## Crystals of two elements: calculated bulk modulus, Drude plasma energy and product of resistivity and mean free path

The following values of bulk modulus, Drude plasma energy and product of resistivity and mean free path were obtained from PBE calculations in VASP 6.6.1 for 12 crystals of two elements.

| crystal | structure | bulk modulus (GPa) | Drude plasma energy (eV) | resistivity × mean free path (×10⁻¹⁶ Ω m²) |
|---|---|---|---|---|
| ZnAu | CsCl type | 117 | 9.34 | 8.359 |
| SrTl | CsCl type | 25 | 5.38 | 13.924 |
| CoCu | P4/nmm | 162 | 6.30 | 6.971 |
| Al3Co | P4/mmm | 106 | 6.19 | 9.703 |
| NiIr | P4/mmm | 274 | 7.15 | 4.790 |
| YAu | CsCl type | 85 | 5.22 | 12.444 |
| BaZn | CsCl type | 21 | 4.77 | 14.011 |
| AgSn3 | P-6m2 | 51 | 7.39 | 10.011 |
| Fe3Si | Fm-3m | 215 | 3.98 | 10.756 |
| In2Cd | antifluorite | 32 | 7.28 | 11.004 |
| NbMo3 | Cmmm | 236 | 7.25 | 7.927 |
| ScIn3 | Cu3Au type | 56 | 6.08 | 10.738 |

The bulk modulus is highest for NiIr, at 274 GPa, and lowest for BaZn, at 21 GPa. As a general tendency, the bulk modulus is lower where the product of resistivity and mean free path is larger. An exception is found in Fe3Si and Al3Co: although the product of resistivity and mean free path of Fe3Si is larger (10.756 ×10⁻¹⁶ Ω m² against 9.703 ×10⁻¹⁶ Ω m²), its bulk modulus is higher than that of Al3Co (215 GPa against 106 GPa). Similarly, YAu and AgSn3 do not conform. The product of resistivity and mean free path of YAu, 12.444 ×10⁻¹⁶ Ω m², is larger than the 10.011 ×10⁻¹⁶ Ω m² of AgSn3. Even so, the bulk modulus of YAu (85 GPa) is higher than that of AgSn3 (51 GPa).